Calculated band gaps for 9 crystals that contain chlorine. Method LDA, program CP2K. Before the runs, all structures had been relaxed with r2SCAN+D3(BJ). Mean atomic mass is not a calculated result. It follows from the formula.

```
crystal       structure  mean atomic mass (u)  band gap (eV)
TiClO              Pmmn                    33          0.000
VClO               Pmmn                    34          0.000
H5SeC9ClO           P-1                    14          1.117
H5C9SClO            P-1                    12          1.233
TiCl3               R-3                    39          0.000
H2C9S2N2Cl2         P-1                    16          1.133
As2H2C9S2Cl2        P-1                    23          0.702
CuCl2              C2/m                    45          0.213
C4S3Cl4             P-1                    26          1.476
```

5 crystals contain carbon. Their mean band gap is 1.132 eV, against 0.053 eV for the rest. Crystals with a larger band gap mostly have a lower mean atomic mass. C4S3Cl4 vs H5SeC9ClO: the band gap of C4S3Cl4 is larger (1.476 eV vs 1.117 eV), its mean atomic mass higher (26 u vs 14 u). Contrary to the trend.